The lattice thermal conductivity at 300 K and volume per atom shown below were not measured but calculated, with PET-MAD-S 1.6 in UPET, for 9 crystals that contain gallium.

| crystal | structure | lattice thermal conductivity at 300 K (W/(m K)) | volume per atom (Å³) |
|---|---|---|---|
| Al2Ga2InN5 | Imm2 | 81.31 | 11.742 |
| GaIn5N6 | P3m1 | 49.29 | 14.861 |
| Ga3AsP2 | I-4m2 | 37.22 | 21.058 |
| Al2GaInP4 | P-4m2 | 28.58 | 21.662 |
| Al2Ga2SbAs3 | Amm2 | 27.80 | 24.409 |
| Ga2SbAs | Pmn2_1 | 21.51 | 25.713 |
| GaIn5SbP5 | Pmm2 | 13.60 | 26.094 |
| AlGa3Sb4 | P-43m | 40.31 | 29.086 |
| Ga2Te3 | Imm2 | 4.93 | 31.954 |

Of all the crystals listed, Al2Ga2InN5 has the highest lattice thermal conductivity at 300 K (81.31 W/(m K)) and Ga2Te3 the lowest (4.93 W/(m K)). There is a clear inverse trend between the lattice thermal conductivity at 300 K and the volume per atom. On the whole, the crystals with a higher lattice thermal conductivity at 300 K show a smaller volume per atom. Not every pair follows the trend, however. AlGa3Sb4 has a higher lattice thermal conductivity at 300 K than Al2Ga2SbAs3, with 40.31 W/(m K) compared with 27.80 W/(m K), but its volume per atom of 29.086 Å³ is larger than the 24.409 Å³ of Al2Ga2SbAs3. Among the crystals listed, 4 contain aluminium. Their lattice thermal conductivity at 300 K averages 44.50 W/(m K), compared with 25.31 W/(m K) for the others.